**A table of Poisson's ratio and density for crystals that contain indium**

We calculated the Poisson's ratio and density for 6 crystals that contain indium and collected the results in the table below. The method was PBEsol+D3(BJ), and the program was VASP. Unlike the other columns, the mean atomic mass needed no calculation. We worked it out from the formula.

| crystal | Poisson's ratio | density (g/cm³) | mean atomic mass (u) |
|---|---|---|---|
| In4SbAs3 (P-43m) | 0.32 | 5.8 | 100.73 |
| InSe (P6_3/mmc) | 0.28 | 5.8 | 96.90 |
| InTe (P6_3/mmc) | 0.27 | 6.1 | 121.21 |
| CuInS2 (P-4m2) | 0.36 | 5.0 | 60.62 |
| InCuSeS (Pmm2) | 0.36 | 5.5 | 72.35 |
| InCuSe2 (P-4m2) | 0.36 | 6.0 | 84.08 |

As a rule, a higher mean atomic mass went along with a lower Poisson's ratio in this table. The rule was a tendency, and it had exceptions. Not all crystals followed this. Compared with InSe, In4SbAs3 had a higher mean atomic mass, 100.73 u against 96.90 u, and still a higher Poisson's ratio, 0.32 against 0.28. The 3 crystals that contain copper had a mean Poisson's ratio of 0.36. For the other crystals the mean was 0.29.